Elastic constant C11 and density of crystals that contain hafnium

Collected here are 14 crystals that contain hafnium together with their elastic constant C11 and density, as calculated in the unnamed plane-wave code with PBEsol.

| crystal | C11 (GPa) | density (g/cm³) |
|---|---|---|
| MgHfF6 (R-3) | 100.5 | 4.2 |
| HfZnCu2S4 (I-42m) | 102.3 | 5.4 |
| HfGeSe4 (I4_1/a) | 126.6 | 7.0 |
| NaLaHf2O6 (P4/mmm) | 335.9 | 7.5 |
| ZrHfSiC (P4/mmm) | 286.5 | 8.2 |
| HfCdO3 (R3c) | 313.4 | 8.9 |
| HfTiC2 (I4_1/amd) | 531.6 | 9.3 |
| HfNb2VN4 (P-6m2) | 579.8 | 9.6 |
| HfPdRuSi2 (I-4m2) | 296.5 | 9.7 |
| ZrHfNbN3 (P3m1) | 498.6 | 10.0 |
| Hf2NbAlN4 (I-4m2) | 587.0 | 10.4 |
| HfMoC (R3m) | 336.4 | 11.4 |
| Hf3TaC4 (P4/mmm) | 540.4 | 13.4 |
| Hf2Ta3C5 (R-3m) | 588.4 | 14.0 |

On the whole, the elastic constant C11 is higher where the density is higher, although the rule is not strict. HfMoC and HfNb2VN4 provide a counterexample. The density of HfMoC is higher (11.4 g/cm³ against 9.6 g/cm³), but the elastic constant C11 of HfMoC is lower (336.4 GPa against 579.8 GPa). A mean elastic constant C11 of 555.1 GPa belongs to the 3 crystals that contain niobium, and one of 323.5 GPa to all the others.